### Calculated maximum gap near the Fermi level and maximum shift of a host atom of point defects in crystals that contain cadmium

For 18 point defects in crystals that contain cadmium, the maximum gap near the Fermi level and maximum shift of a host atom were calculated with r2SCAN. The calculations were run in the unnamed code, and the results are collected in the table below.

```
crystal      crystal structure                                                                        defect  max. gap near the Fermi level (eV)  max. shift of a host atom (Å)
Cd5Hg2Te6Se               Imm2                                             Cd interstitial, cell of 29 atoms                                0.49                           1.66
Cd3Hg3Te5S                  Cm                                    Te vacancy (site 3 of 5), cell of 35 atoms                                0.65                           1.83
Zn2CdHgS4                   Cm  Hg-on-Cd antisite, +1% biaxial strain in the (10-10) plane, cell of 32 atoms                                1.09                           0.05
Mg2Cd3Se4S                Imm2                           Cd vacancy (next to 1 S and 3 Se), cell of 29 atoms                                1.68                           0.13
Mg3Cd3Te2S4                 Pm                             Cd-on-Mg antisite (site 1 of 3), cell of 48 atoms                                1.42                           0.09
Mg2ZnCdO4               P4/mmm                                           Cd-on-Zn antisite, cell of 32 atoms                                1.01                           0.12
Cd2SnO4                   Pbam                                     O vacancy (5-fold site), cell of 27 atoms                                0.29                           0.11
MgZn3Cd2O6                  Cm                                     O vacancy (site 1 of 6), cell of 35 atoms                                1.82                           0.33
MgCd2Hg3S6                  Cm                                              O interstitial, cell of 37 atoms                                0.59                           0.54
Cd4Hg2Se5S                  Cm                                    Cd vacancy (site 3 of 4), cell of 35 atoms                                0.65                           0.22
MgZnCd2S4                 P3m1                           S vacancy (next to 3 Cd and 1 Zn), cell of 31 atoms                                1.81                           0.49
Cd2SeS                   P-4m2                                           Se-on-Cd antisite, cell of 32 atoms                                1.05                           0.15
MgZnCd2TeS3                 Pm                                           Cd-on-Zn antisite, cell of 32 atoms                                1.56                           0.17
Zn3CdO4                   P3m1                                           Zn-on-Cd antisite, cell of 32 atoms                                0.75                           0.24
BeCd3Se2S2                Cmm2                                              F interstitial, cell of 33 atoms                                1.72                           2.04
Ti2ZnCdO6                   R3                                           Zn-on-Cd antisite, cell of 40 atoms                                3.56                           0.15
MgZnCdTe3                 P3m1                                           Zn-on-Cd antisite, cell of 24 atoms                                1.59                           0.15
Cd6SeS5                   P3m1                                     S vacancy (site 2 of 5), cell of 35 atoms                                1.40                           0.70
```

There is no discernible relation between the maximum shift of a host atom and the maximum gap near the Fermi level in these data. The 5 crystals that contain mercury have a mean maximum gap near the Fermi level of 0.69 eV. For the others, the mean is 1.51 eV.